Calculated electron affinity, minimum direct gap and ionisation energy for films that contain oxygen

Listed here are 12 films that contain oxygen together with their electron affinity, minimum direct gap and ionisation energy. The values come from PW91 calculations run in GPAW. Structural relaxation was done beforehand, with PBE.

```
crystal,crystal structure,film,electron affinity (eV),minimum direct gap (eV),ionisation energy (eV)
ScPO4(110),I4_1/amd,9.4 Å,3.82,4.1,7.9
SiO2(001),P4_12_12,8.8 Å,3.92,4.0,7.9
HfO2(100),P4_2/nmc,16.2 Å,2.18,3.7,5.8
MgO(001),rock salt,12.8 Å,1.67,3.6,5.3
Li2O(110),antifluorite,14.7 Å,1.46,3.4,4.9
Ta2O5(100),Cmmm,3.9 Å,4.05,2.9,6.8
NaLuO2(001),I4_1/amd,10.1 Å,1.52,2.8,4.3
NbInO4(001),P2/c,5.2 Å,4.68,2.5,7.0
Ga2O3(0001),R-3c,4.5 Å,4.00,2.3,6.3
Li2TaSbO6(11-20),R-3,10.4 Å,4.99,2.1,7.1
SnO2(100),Pbcn,4.8 Å,6.49,1.2,7.7
Ag2CO3(001),P2_1/m,15.0 Å,5.35,0.9,6.1
```

In most cases, a crystal whose minimum direct gap is larger has a smaller electron affinity. One exception is ScPO4(110). Its minimum direct gap of 4.1 eV is larger than the 3.4 eV of Li2O(110), but its electron affinity, 3.82 eV, is larger than that of Li2O(110), 1.46 eV. The largest minimum direct gap in the table belongs to ScPO4(110), at 4.1 eV, and the smallest to Ag2CO3(001), at 0.9 eV.